## Results for crystals of space group Cmcm: volume per atom, density of states near the Fermi level, density and formation energy

Using VASP 6.6.1 at the PBEsol level, I obtained the volume per atom, density of states near the Fermi level, density and formation energy of 8 crystals of space group Cmcm, as listed below.

```
crystal  volume per atom (Å³)  DOS within 0.2 eV of the Fermi level (states/eV per atom)  density (g/cm³)  formation energy (eV/atom)
GaSb                    22.84                                                      0.353            6.960                      -0.001
MnCu2Sn                 14.20                                                      0.499            8.794                       0.057
MnFe2Co                  9.88                                                      1.019            9.475                      -0.052
TiTa2                   17.19                                                      1.692           13.194                       0.070
V3Ru                    12.92                                                      0.555            8.161                      -0.295
ScSi                    17.66                                                      0.520            3.433                      -0.906
WC                      11.02                                                      0.425           14.762                       0.331
LiSb2                   23.58                                                      0.363            5.880                      -0.211
```

In this table WC has the highest density, 14.762 g/cm³, and ScSi the lowest, 3.433 g/cm³. Crystals with a higher density mostly have a higher formation energy as well. One counterexample is MnFe2Co compared with GaSb. Its density is higher (9.475 g/cm³ versus 6.960 g/cm³), while its formation energy is lower (-0.052 eV/atom versus -0.001 eV/atom).